# Change in volume per atom and distance to the site's neighbours of point defects in crystals that contain germanium

Calculated change in volume per atom and distance to the site's neighbours are given for 12 point defects in crystals that contain germanium. The calculations were done with MACE-MPA-0 in MACE 0.3.16.

| crystal | crystal structure | defect | change in volume (%) | mean distance to neighbours (Å) |
|---|---|---|---|---|
| Ge2SnN4 | Cc | 25% Fe | 0.2 | 1.920 |
| Be2SiGeAs4 | I-4 | S-doped, cell of 32 atoms | −0.9 | 2.347 |
| Ru4Si3Ge | R3 | Mn-doped, cell of 32 atoms | −0.6 | 2.700 |
| Si3Ge | R3m | 2.08% Ga, +1% biaxial strain in the (0001) plane | 0.1 | 2.404 |
| Si2GeO6 | C2 | 2.78% N | 0.8 | 1.694 |
| Ge3N4 | P6_3/m | Li-doped, cell of 42 atoms | 1.9 | 1.970 |
| Si3Ge2C | Cm | 8.33% B | 0.3 | 2.028 |
| SiGe6C | P3m1 | In-doped, cell of 32 atoms | 1.5 | 2.565 |
| Si5Ge | P2/m | 5% B | −3.9 | 2.087 |
| Mg4SiGeO8 | Ima2 | Cu-doped, cell of 28 atoms | 0.5 | 2.129 |
| Ge2SiN4 | R3m | In-doped, cell of 28 atoms | 4.9 | 2.176 |
| SiGeO4 | Pmmm | Al-doped, cell of 36 atoms | −0.9 | 1.881 |

The change in volume per atom ranges from −3.9 % for Si5Ge with 5% B to 4.9 % for In-doped Ge2SiN4. In this table, no clear relation is seen between change in volume per atom and distance to the site's neighbours. Averaged over the 3 crystals that contain nitrogen, the change in volume per atom is 2.3 %. Averaged over the others, it is −0.3 %.